Crystals that contain germanium: density and mean nearest-neighbour distance

Here we compare 11 crystals that contain germanium by their density and mean nearest-neighbour distance. Every value comes from a PET-OMAD-S calculation in UPET.

```
crystal	structure	density (g/cm³)	mean nearest-neighbour distance (Å)
Hf4Si3GeS4	I-42m	8.4	2.58
PdGe	zinc blende	7.0	2.40
IrGe	Pnma	14.3	2.48
Si6Ge7Sn	C2	4.3	2.41
HfCo6Ge6	P6/mmm	9.7	2.42
GeSn	Cm	5.5	2.59
Mg4SiGeO8	P3m1	3.6	1.81
HfGe3Pb5C3	P3m1	9.1	2.48
W3GeO8	Immm	9.7	1.93
Mg4SiGe	P4/mmm	2.6	2.74
Ge2SiN4	I-42d	5.1	1.77
```

We find no obvious pattern linking the density to the mean nearest-neighbour distance across the table. The largest mean nearest-neighbour distance belongs to Mg4SiGe (2.74 Å) and the smallest to Ge2SiN4 (1.77 Å).